# Band gaps for a set of crystals that contain bromine

The table lists the band gaps of 11 crystals that contain bromine, calculated with PBE in FLEUR MaX-R8.1. These calculations use structures previously relaxed with PBEsol. The mean atomic mass needs no calculation beyond the formula.

```
crystal,structure,mean atomic mass (u),band gap (eV)
TlBr,rock salt,142.1,1.96
Tl3Br2Cl,P-6m2,134.7,1.85
Tl4BrCl3,Pm-3m,125.5,2.06
Cs2AuBiBr6,P4/mmm,115.1,0.00
CsBr,P6_3/mmc,106.4,4.15
Cs2Mg2I3Br3,P-6m2,93.5,3.62
Cs2AgAsBr6,P4/mmm,92.8,0.00
LaBr2Cl,Pm,83.5,3.31
Sr2TiBr2N2,I4/mmm,58.7,0.18
K3Br2Cl,P-6m2,52.1,4.48
LiCuHBr,P3m1,37.8,0.97
```

Across this table, band gap and mean atomic mass are not clearly related. As a rule, PBE underestimates band gaps relative to measurement.